## Table of energy above the bulk and mean nearest-neighbour distance for sheets that contain tin

This page collects calculated energy above the bulk and mean nearest-neighbour distance for 10 sheets that contain tin. The calculations used PBE+D3(BJ) in the unnamed plane-wave code.

| crystal | form | energy above the bulk (J/m²) | mean nearest-neighbour distance (Å) |
|---|---|---|---|
| MgSn5O6 | single layer | 0.5 | 2.135 |
| TiVSnS6 | single layer | 0.5 | 2.403 |
| VSnS4 | single layer | 0.4 | 2.415 |
| TiSnS4 | 4 layers | 0.4 | 2.466 |
| TiSnSe4 | single layer | 0.4 | 2.597 |
| VSnSeS3 | single layer | 0.4 | 2.425 |
| TiSnSe3S | 2 layers | 0.4 | 2.539 |
| SnSe2 | 3 layers | 0.4 | 2.729 |
| GeSnSe2S2 | 4 layers | 0.4 | 2.526 |
| TiSn3SeS7 | 2 layers | 0.4 | 2.503 |

In this table, the energy above the bulk tends to drop as the mean nearest-neighbour distance rises. SnSe2 has the largest mean nearest-neighbour distance here (2.729 Å). MgSn5O6 has the smallest (2.135 Å).